Here are 13 crystals of space group P6/mmm. The elastic constant C11 and longitudinal speed of sound in each row come from r2SCAN calculations run in VASP.

```
crystal	C11 (GPa)	longitudinal speed of sound (km/s)
VB2	718.9	11.102
ScNbB4	617.8	10.417
TiNbB4	657.4	10.312
CrB2	607.9	9.933
NbB2	609.5	9.178
WO3	401.9	7.452
HfB2	626.0	7.305
WB2	640.8	6.493
CoSn	253.4	5.339
Zr	171.5	5.037
RhPb	204.6	4.031
SrIn2	89.8	3.017
SrHg2	80.1	2.477
```

Crystals with a higher elastic constant C11 mostly have a higher longitudinal speed of sound too. CrB2 and WB2 are one counterexample. The elastic constant C11 of WB2 (640.8 GPa) is higher than that of CrB2 (607.9 GPa), but the longitudinal speed of sound of WB2 (6.493 km/s) is lower than that of CrB2 (9.933 km/s). Split the table: 7 crystals contain boron. Their mean longitudinal speed of sound is 9.249 km/s, against 4.559 km/s for the rest. The longitudinal speed of sound ranges from 2.477 km/s for SrHg2 up to 11.102 km/s for VB2.